Maximum zone-centre phonon frequency without LO shift and density across crystals that contain tin

I ran SevenNet-0 calculations in SevenNet 0.13.0 on 12 crystals that contain tin, and the table below collects their maximum zone-centre phonon frequency without LO shift and density. These calculations do not show whether every one of these crystals can be made, and some exist only on paper.

| crystal | structure | max. phonon at Γ, no LO shift (cm⁻¹) | density (g/cm³) |
|---|---|---|---|
| InAuPdSn | P3m1 | 148.30 | 10.1 |
| CuAg2Sn | Heusler | 128.76 | 9.2 |
| La4InSnPb4 | P4/m | 109.57 | 8.4 |
| CoCuSn2 | Pnnm | 228.99 | 8.2 |
| GeSnO4 | Cmmm | 756.72 | 6.3 |
| GeSnO3 | Amm2 | 657.47 | 5.7 |
| ZrGe3Sn2O9 | P-3m1 | 870.57 | 5.3 |
| Cs2SnPbF6 | P4/mmm | 333.73 | 5.1 |
| NaSn2HO5 | Cm | 3618.98 | 4.6 |
| GeSnSeS3 | Ima2 | 298.28 | 4.3 |
| Al4SnO8 | C2/m | 786.96 | 4.2 |
| SiGeSnO6 | P2 | 1063.19 | 3.3 |

Crystals with a higher density mostly have a lower maximum zone-centre phonon frequency without LO shift, though not in every case. I note an exception in GeSnO4 and GeSnSeS3. The density is 6.3 g/cm³ for GeSnO4 and 4.3 g/cm³ for GeSnSeS3, and the maximum zone-centre phonon frequency without LO shift is 756.72 cm⁻¹ and 298.28 cm⁻¹, so the maximum zone-centre phonon frequency without LO shift of GeSnO4 is higher. Likewise, InAuPdSn and La4InSnPb4 do not follow the pattern. The higher density belongs to InAuPdSn (10.1 g/cm³ vs. 8.4 g/cm³ for La4InSnPb4), while the maximum zone-centre phonon frequency without LO shift of InAuPdSn, 148.30 cm⁻¹, is higher than that of La4InSnPb4, 109.57 cm⁻¹. For density, the range runs from 3.3 g/cm³ for SiGeSnO6 up to 10.1 g/cm³ for InAuPdSn. The 6 crystals that contain oxygen have a mean density of 4.9 g/cm³. The others average 7.5 g/cm³.